# Values of maximum gap near the Fermi level and maximum shift of a host atom for point defects in crystals that contain zinc

This table contains calculated maximum gap near the Fermi level and maximum shift of a host atom for 8 point defects in crystals that contain zinc. Method: PBEsol. Code: GPAW.

| crystal | crystal structure | defect | max. gap near the Fermi level (eV) | max. shift of a host atom (Å) |
|---|---|---|---|---|
| Zn2GaCuSe4 | I-42m | Ga-on-Cu antisite, cell of 32 atoms | 0.289 | 0.21 |
| ZnGeP2 | I-42d | Ge-on-Zn antisite, cell of 32 atoms | 0.486 | 0.04 |
| ZnHgSeS | R3m | Hg vacancy, cell of 27 atoms | 0.574 | 0.26 |
| Y2ZnS4 | spinel | S vacancy, cell of 27 atoms | 0.645 | 1.16 |
| ZnCdTeSe | P3m1 | Zn vacancy, cell of 35 atoms | 0.693 | 0.26 |
| CaZn2P2 | P-3m1 | Ca-on-Zn antisite, cell of 30 atoms | 0.824 | 0.19 |
| ZnS | wurtzite | Cu interstitial, cell of 37 atoms | 1.721 | 0.09 |
| Zn2BeCdS4 | P3m1 | Cd vacancy, cell of 31 atoms | 1.982 | 0.29 |

The maximum gap near the Fermi level ranges from 0.289 eV for the Ga-on-Cu antisite in Zn2GaCuSe4 to 1.982 eV for the Cd vacancy in Zn2BeCdS4. Sorting by maximum shift of a host atom does not bring the values of maximum gap near the Fermi level into any recognizable order. Within the table, the 4 crystals that contain sulfur show a mean maximum gap near the Fermi level of 1.230 eV, compared with 0.573 eV for those that do not.